Calculated band gap and volume per atom for 7 crystals of space group Imm2 (HSE06, the unnamed code).

| crystal | band gap (eV) | volume per atom (Å³) |
|---|---|---|
| Cd4HgTe4Se | 1.00 | 34.06 |
| Zn3Hg2Se5 | 1.10 | 25.47 |
| ScGa2InSe6 | 0.24 | 25.22 |
| ScGa2InS6 | 1.10 | 21.55 |
| W4SiGe7 | 0.00 | 14.74 |
| V3Ir4W | 0.00 | 13.82 |
| ScGa2InO6 | 4.08 | 11.25 |

The band gap goes down steadily as one element is swapped for the next down its group (ScGa2InO6 4.08 eV, ScGa2InS6 1.10 eV, ScGa2InSe6 0.24 eV). In this table the volume per atom and the band gap show no clear relation. Averaged over the 3 crystals that contain indium, the band gap is 1.81 eV. The remaining crystals average 0.53 eV.

These calculations do not show whether all of these crystals can be made. Some exist only on paper.